This brief covers 8 crystals that contain silver. Their elastic constant C11, formation energy, Young's modulus and elastic constant C44, as listed in the table, were calculated with PET-OMat-S in UPET.

```
crystal,structure,C11 (GPa),formation energy (eV/atom),Young's modulus (GPa),C44 (GPa)
Cu7Ag2Pt3,P-4m2,187,-0.07,131.7,67.9
In2AgAsSe2,I-4m2,74,-0.36,46.0,23.1
InCu2Ag3,P-6m2,114,0.13,74.2,32.2
AgPt3,Cu3Au type,235,0.02,154.6,81.6
AlAgTe2,I-42d,57,-0.37,43.1,21.8
NiAgRu2,I4/mmm,279,0.51,164.2,85.2
CdCuAgSiSe4,I-4,72,-0.37,53.0,25.9
AlCo2Ag2As,P3m1,173,0.05,69.3,27.4
```

As a rule, though not without exception, the crystals with a higher elastic constant C11 also show a higher formation energy. Cu7Ag2Pt3 and InCu2Ag3 run against this tendency. The elastic constant C11 of Cu7Ag2Pt3 is higher (187 GPa against 114 GPa), yet its formation energy is lower (−0.07 eV/atom against 0.13 eV/atom).